Here you find 6 films that contain oxygen. For each of them, the band gap, ionisation energy and electron affinity were calculated with HSE06+D3(BJ) in the unnamed code, and the table shows the results. The crystal structures were relaxed beforehand with PBE, a different method from the one used for these calculations.

| crystal | crystal structure | film | band gap (eV) | ionisation energy (eV) | electron affinity (eV) |
|---|---|---|---|---|---|
| Rb2SnO2(100) | P2_12_12_1 | 5.9 Å | 2.61 | 3.338 | 0.73 |
| InCuO2(11-20) | R-3m | 6.7 Å | 1.44 | 5.402 | 3.97 |
| GaCuO2(10-10) | P6_3/mmc | 5.2 Å | 1.98 | 5.841 | 3.86 |
| ScInCdO4(11-20) | R3m | 3.5 Å | 3.26 | 6.966 | 3.70 |
| NaNbO3(10-11) | R-3 | 13.4 Å | 5.34 | 7.609 | 2.27 |
| HfO2(001) | P2_1/c | 7.9 Å | 5.86 | 8.209 | 2.35 |

The highest ionisation energy in the table belongs to HfO2(001) and the lowest ionisation energy to Rb2SnO2(100). As a tendency, a crystal with a higher ionisation energy also has a larger band gap. Not every pair fits. Take InCuO2(11-20) (ionisation energy 5.402 eV, band gap 1.44 eV) and Rb2SnO2(100) (ionisation energy 3.338 eV, band gap 2.61 eV): InCuO2(11-20) has the higher ionisation energy, yet its band gap is smaller.